This table summarises the density of states near the Fermi level, Young's modulus and bulk modulus of 7 crystals of space group Cmmm that contain tungsten. Each value comes from a PBE calculation run in VASP 6.6.1.

```
crystal  DOS within 0.2 eV of the Fermi level (states/eV per atom)  Young's modulus (GPa)  bulk modulus (GPa)
IrWO4                                                          0.3                  248.2              262.94
VWO4                                                           0.4                  285.6              217.70
NbW                                                            0.7                  213.6              240.66
CrW                                                            0.7                  337.8              273.26
HfWO4                                                          0.8                  221.6              233.78
HfW                                                            1.2                  162.8              181.51
ZrW                                                            1.2                  130.9              169.54
```

The highest bulk modulus in the table belongs to CrW, at 273.26 GPa, and the lowest to ZrW, at 169.54 GPa. As a rule, though not in every case, the bulk modulus is higher where the Young's modulus is higher. Compare VWO4 with NbW: the former has the higher Young's modulus, at 285.6 GPa against 213.6 GPa, but its bulk modulus of 217.70 GPa is lower than the 240.66 GPa of NbW.